## A table of formation energy, elastic constant C11 and longitudinal speed of sound for crystals that contain iodine

The table below lists the formation energy, elastic constant C11 and longitudinal speed of sound of 11 crystals that contain iodine, all calculated with PET-MAD-S 1.6 in UPET.

<table>
<tr><th>crystal</th><th>formation energy (eV/atom)</th><th>C11 (GPa)</th><th>longitudinal speed of sound (km/s)</th></tr>
<tr><td>TlI (CsCl type)</td><td>-0.881</td><td>34.5</td><td>2.0</td></tr>
<tr><td>KTlI2 (P-3m1)</td><td>-1.349</td><td>16.9</td><td>2.1</td></tr>
<tr><td>Rb2SI3Br3 (R3m)</td><td>-0.937</td><td>22.9</td><td>2.3</td></tr>
<tr><td>Cs2GeSnI6 (P4/mmm)</td><td>-1.132</td><td>38.1</td><td>2.6</td></tr>
<tr><td>Li3AuI4 (I4/mmm)</td><td>-1.103</td><td>57.4</td><td>2.8</td></tr>
<tr><td>KNaI2 (R-3m)</td><td>-1.718</td><td>24.6</td><td>2.8</td></tr>
<tr><td>RbSr2AsI2 (P-6m2)</td><td>-1.689</td><td>31.9</td><td>2.9</td></tr>
<tr><td>NaSr2AsI2 (P-6m2)</td><td>-1.613</td><td>44.7</td><td>3.1</td></tr>
<tr><td>K3SI (R3)</td><td>-1.439</td><td>20.1</td><td>3.1</td></tr>
<tr><td>LiI (rock salt)</td><td>-1.506</td><td>38.2</td><td>3.2</td></tr>
<tr><td>CaIF (P4/nmm)</td><td>-3.156</td><td>83.5</td><td>3.8</td></tr>
</table>

The formation energy is highest for TlI (-0.881 eV/atom) and lowest for CaIF (-3.156 eV/atom). As a rule, though not without exceptions, the crystals whose longitudinal speed of sound is higher have a lower formation energy. Not every pair follows this pattern. Compare K3SI and KNaI2: K3SI has the higher longitudinal speed of sound, 3.1 km/s to 2.8 km/s, and still its formation energy, -1.439 eV/atom, is higher than the -1.718 eV/atom of KNaI2.